Density and volume per atom of crystals that contain selenium

Here are 8 crystals that contain selenium. We calculated their density and volume per atom with PBE, using the unnamed code. The mean atomic mass is here for reference. It's fixed by the formula, not computed.

| crystal | structure | mean atomic mass (u) | density (g/cm³) | volume per atom (Å³) |
|---|---|---|---|---|
| Zr2BSe | P6_3/mmc | 68.06 | 6.43 | 17.57 |
| As2Se | P-3m1 | 76.27 | 5.26 | 24.10 |
| BeSe3 | P1 | 61.48 | 4.01 | 25.46 |
| Mg3Se | P4/mmm | 37.97 | 2.46 | 25.68 |
| Si3Bi2TeSe2 | P3m1 | 98.47 | 6.21 | 26.35 |
| Cd2HgSe3 | P3m1 | 110.39 | 6.10 | 30.05 |
| CdSe | Pmmm | 95.69 | 5.19 | 30.63 |
| Ca3SiSe | P6/mmm | 45.46 | 1.96 | 38.56 |

- Put the density next to the mean atomic mass. Mostly, when one goes up, so does the other.
- Here's an exception. The density of Zr2BSe, 6.43 g/cm³, is higher than the 6.10 g/cm³ of Cd2HgSe3. Even so, the mean atomic mass of Zr2BSe is lower: 68.06 u, where Cd2HgSe3 has 110.39 u.
- Density is mean atomic mass divided by volume per atom. Cd2HgSe3 has the heavier atoms. But its atoms take 30.05 Å³ each, and those of Zr2BSe take 17.57 Å³. The extra room more than makes up for the mass. That is why Cd2HgSe3 is less dense.
- For the density, the two ends are Zr2BSe at 6.43 g/cm³ and Ca3SiSe at 1.96 g/cm³.